## Density of states near the Fermi level, degree of spin polarisation near the Fermi level and maximum atomic spin moment of crystals of two elements, calculated values

For this sheet I ran optB86b-vdW calculations in VASP 6.6.1 on 7 crystals of two elements. The table gives the resulting density of states near the Fermi level, degree of spin polarisation near the Fermi level and maximum atomic spin moment. All structures were first relaxed with PBEsol, and I used them as they were. The mean atomic mass is not a result of my calculations. It follows directly from the formula.

| crystal | structure | DOS within 0.2 eV of the Fermi level (states/eV per atom) | degree of spin polarisation (%) | max. spin moment of an atom (μB) | mean atomic mass (u) |
|---|---|---|---|---|---|
| Cr2Se3 | R-3 | 0.2 | 88.7 | 2.97 | 68.18 |
| MnAu2 | I4/mmm | 0.3 | 5.0 | 3.78 | 149.63 |
| FePd | C2/m | 0.7 | 60.4 | 2.83 | 81.13 |
| VSn2 | P6_222 | 0.7 | 28.8 | 0.50 | 96.12 |
| VPb2 | P6_222 | 0.8 | 13.1 | 1.17 | 155.11 |
| CoCu | WC type | 1.1 | 66.9 | 1.52 | 61.24 |
| CoRh2 | fluorite | 1.9 | 1.5 | 1.78 | 88.25 |

In this table Cr2Se3 has the highest degree of spin polarisation near the Fermi level, 88.7 %, and CoRh2 the lowest, 1.5 %. In most cases, the crystal with the higher degree of spin polarisation near the Fermi level has the lower mean atomic mass. I note an exception in VPb2 and CoRh2: VPb2 has the higher degree of spin polarisation near the Fermi level (13.1 %, against 1.5 % for CoRh2), while its mean atomic mass of 155.11 u is higher than the 88.25 u of CoRh2.